The table lists the band gap and ionisation energy of 14 films that contain gallium, all calculated with PBEsol in Quantum ESPRESSO.

| crystal | crystal structure | film | band gap (eV) | ionisation energy (eV) |
|---|---|---|---|---|
| AlGaSi2O7(001) | – | 9 Å, Ga at the surface | 4.1 | 6.812 |
| GaAuO3(010) | Cc | 18.8 Å | 1.3 | 6.316 |
| Ga2InP3(110) | Cmc2_1 | 3.9 Å | 2.1 | 5.738 |
| Al2Ga3As2P3(100) | Imm2 | 3.9 Å | 1.8 | 5.525 |
| Sc4Al2Ga3N9(10-10) | – | 8 Å, Al at the surface | 0.6 | 5.316 |
| Al3GaIn2As3P3(010) | Cm | 12.1 Å | 1.1 | 5.252 |
| GaInSbN(11-20) | R3m | 3.9 Å | 1.5 | 5.109 |
| Ga2AsN(11-20) | P3m1 | 5.4 Å | 0.5 | 5.067 |
| Ga5SbAs2P2(010) | Cm | 6.0 Å | 0.1 | 5.046 |
| GaAs(110) | – | 8 Å, As at the surface | 1.0 | 5.000 |
| GaIn2Sb3(11-20) | P3m1 | 4.5 Å | 1.0 | 4.848 |
| GaIn4Sb5(100) | Imm2 | 4.6 Å | 1.0 | 4.814 |
| AlGa2Sb3(010) | Imm2 | 13.0 Å | 0.5 | 4.637 |
| AlGa2N3(010) | Immm | 6.2 Å | 0.4 | 4.597 |

- The band gap ranges from 0.1 eV for Ga5SbAs2P2(010) up to 4.1 eV for AlGaSi2O7(001).
- Crystals with a higher ionisation energy tend to have a larger band gap as well.
- One exception is Ga2AsN(11-20), which has a higher ionisation energy than GaIn4Sb5(100) (5.067 eV against 4.814 eV) but a smaller band gap (0.5 eV against 1.0 eV).
- The comparison of Ga5SbAs2P2(010) and AlGa2Sb3(010) gives one more exception, because Ga5SbAs2P2(010) has the higher ionisation energy (5.046 eV against 4.637 eV) and still a band gap that is smaller, namely 0.1 eV for Ga5SbAs2P2(010) compared with 0.5 eV for AlGa2Sb3(010).